Calculated work function, surface energy and mean nearest-neighbour distance (method PBEsol, code GPAW 26.7.0) are tabulated for 12 films with (110) faces that contain rhodium.

| crystal | crystal structure | film | work function (eV) | surface energy (J/m²) | mean nearest-neighbour distance (Å) |
|---|---|---|---|---|---|
| PtRh(110) | P4/mmm | 7.7 Å | 5.48 | 2.46 | 2.68 |
| FeRh(110) | CsCl type | 6.3 Å | 4.97 | 2.22 | 2.54 |
| Fe2CoRh(110) | Heusler | 6.1 Å | 4.93 | 2.36 | 2.46 |
| TiAlCoRh(110) | P4mm | 6.4 Å | 4.74 | 1.95 | 2.48 |
| Al2CuRh(110) | P4/mmm | 6.3 Å | 4.74 | 1.58 | 2.54 |
| Nb2GaRh(110) | Pmmm | 11.6 Å | 4.74 | 2.01 | 2.68 |
| MnRh(110) | CsCl type | 6.3 Å | 4.71 | 2.25 | 2.54 |
| MnRh2Sn(110) | Heusler | 8.8 Å | 4.67 | 1.62 | 2.62 |
| RhPSe(110) | P2_13 | 8.2 Å | 4.65 | 1.94 | 2.29 |
| CdRh2Sn(110) | Heusler | 4.5 Å | 4.61 | 1.30 | 2.71 |
| Al3Rh(110) | P4/mmm | 8.0 Å | 4.61 | 1.64 | 2.61 |
| YRh(110) | CsCl type | 12.0 Å | 3.64 | 1.43 | 2.87 |

- The surface energy ranges from 1.30 J/m² for CdRh2Sn(110) to 2.46 J/m² for PtRh(110).
- Across the table, surface energy and work function largely rise together.
- RhPSe(110) has a higher surface energy than Al2CuRh(110), 1.94 J/m² against 1.58 J/m², but a smaller work function, 4.65 eV against 4.74 eV. This runs against the trend.